Table of estimated Vickers hardness, transverse speed of sound and bulk modulus for crystals of space group Cm

Below are estimated Vickers hardness, transverse speed of sound and bulk modulus of 11 crystals of space group Cm, all computed with PBEsol using VASP.

```
crystal        estimated Vickers hardness (GPa)  transverse speed of sound (km/s)  bulk modulus (GPa)
AlB3N4                                     33.4                               8.0               308.3
GaInN2                                     11.2                               3.3               156.4
GaIn3N4                                     9.4                               3.0               143.8
Si9Ge2Sn                                    8.3                               4.1                83.2
Al3Ga2InAs3P3                               6.3                               3.2                74.9
Al3GaIn2As3P3                               5.8                               3.0                72.2
Al2GaIn3As3P3                               5.4                               2.8                68.8
Ga3InSbAs3                                  5.0                               2.5                59.5
AlIn2As2P                                   4.9                               2.6                64.8
Al2Ga3Sb4As                                 4.8                               2.5                55.7
AlIn3SbAsP2                                 4.4                               2.4                60.1
```

A higher transverse speed of sound mostly goes with a higher estimated Vickers hardness. Compared with GaIn3N4, Al3Ga2InAs3P3 has a higher transverse speed of sound (3.2 km/s, 3.0 km/s) and still a lower estimated Vickers hardness (6.3 GPa, 9.4 GPa). Values of transverse speed of sound run from 2.4 km/s (AlIn3SbAsP2) up to 8.0 km/s (AlB3N4).